# Calculated shear modulus, bulk modulus, Debye temperature and minimum optical phonon frequency for crystals that contain potassium

This table holds the shear modulus, bulk modulus, Debye temperature and minimum optical phonon frequency of 12 crystals that contain potassium, calculated with PET-OMat-S in UPET 0.3.1.

```
crystal     structure  shear modulus (GPa)  bulk modulus (GPa)  elastic Debye temperature (K)  min. optical phonon at Γ (cm⁻¹)
CsKTe3         Cmc2_1                  5.4                  12                            107                             23.4
Cs3KAg2As2         Pm                  5.7                  13                            112                             36.7
K2InTl          F-43m                  3.2                  13                             85                             49.0
K6SeS2         I4/mmm                  8.2                  17                            207                             51.9
K3Fe2Cl7       I4/mmm                 10.4                  22                            227                             40.6
KMgSb          P4/nmm                 14.0                  22                            218                             73.5
KNa2P         Heusler                 11.6                  22                            277                            113.3
RbKCo2F6        Fm-3m                 33.2                  68                            388                             73.5
K2ZrMoO6       P4/mmm                 92.4                 140                            632                           -294.5
KLaHf2O6         Pmm2                 82.0                 145                            455                             39.6
K2ZrWO6        P4/mmm                 95.0                 146                            576                           -111.8
K2OsMoO6       P4/mmm                105.9                 174                            591                            114.5
```

Of all entries, K2OsMoO6 comes out with the highest minimum optical phonon frequency (114.5 cm⁻¹). The lowest minimum optical phonon frequency is that of K2ZrMoO6, at -294.5 cm⁻¹. In this set, knowing the bulk modulus of a crystal tells me little about its minimum optical phonon frequency. Averaged over the 4 crystals that contain oxygen, the minimum optical phonon frequency is -63.0 cm⁻¹. For the rest it is 57.7 cm⁻¹. Where the table shows a phonon frequency below zero, the frequency is in fact imaginary, so the structure would not stay in this form.